## Values of density of states near the Fermi level, lattice parameter c and mean nearest-neighbour distance in crystals of space group Pmm2 that contain germanium

The density of states near the Fermi level, lattice parameter c and mean nearest-neighbour distance in this table rest on calculations with MS2 in VASP and cover 7 crystals of space group Pmm2 that contain germanium.

```
crystal,DOS within 0.2 eV of the Fermi level (states/eV per atom),c (Å),mean nearest-neighbour distance (Å)
TiNbSiGe,0.50,4.63,2.602
Ni2SiGe,0.29,4.75,2.329
ZrTaSiGe,0.41,4.80,2.656
Nb2W2Si3Ge,0.53,5.42,2.564
NbWSiGe,0.52,5.50,2.565
Ta2W2Si3Ge,0.52,5.22,2.563
Ti2W2Si3Ge,0.37,4.78,2.604
```

NbWSiGe shows the largest lattice parameter c in the table, at 5.50 Å, while TiNbSiGe shows the smallest lattice parameter c, at 4.63 Å. As a rule, the lattice parameter c is larger where the density of states near the Fermi level is higher, with some exceptions. Compared with Ti2W2Si3Ge, TiNbSiGe has a higher density of states near the Fermi level (0.50 states/eV per atom against 0.37 states/eV per atom) and still a lattice parameter c that is smaller (4.63 Å against 4.78 Å).